### Calculated density of states near the Fermi level and density for crystals of space group P2/m

Below you'll find density of states near the Fermi level and density for 6 crystals of space group P2/m. These are calculated values. I used Quantum ESPRESSO with LDA.

```
crystal    DOS within 0.2 eV of the Fermi level (states/eV per atom)  density (g/cm³)
ReMoC2S2                                                        0.37            7.488
FeNiS4                                                          0.55            5.022
Nb2WMo                                                          0.58           12.060
ReMoSe2C2                                                       0.38            8.594
HfTaNb2N4                                                       0.37           11.870
ReMoTe2C2                                                       0.47            9.166
```

Density and density of states near the Fermi level don't seem related here. Neither one tells you much about the other. Nb2WMo and HfTaNb2N4 are close in density (12.060 g/cm³, 11.870 g/cm³) but not in density of states near the Fermi level (0.58 states/eV per atom, 0.37 states/eV per atom).